# Computed effective hole mass and minimum direct gap for crystals of space group Cm that contain sulfur

What follows are the calculated effective hole mass and minimum direct gap of 8 crystals of space group Cm that contain sulfur. The method was LDA, and the program was SIESTA. The geometries used here were relaxed in advance with PBE+D3(BJ).

| crystal | hole mass (mₑ) | minimum direct gap (eV) |
|---|---|---|
| Ga6TeSe3S2 | 0.229 | 0.735 |
| Mo4TeSe4S3 | 0.982 | 1.157 |
| WMoS4 | 0.648 | 1.599 |
| Mo3SeS5 | 0.706 | 1.307 |
| WMoSeS3 | 0.716 | 1.361 |
| WMo3Se4S4 | 0.801 | 1.323 |
| W2MoSe3S3 | 0.750 | 1.493 |
| Mo3TeSe4S | 0.921 | 1.177 |

The effective hole mass spans a range from 0.229 mₑ for Ga6TeSe3S2 to 0.982 mₑ for Mo4TeSe4S3. Knowing the effective hole mass of a crystal here says little about its minimum direct gap.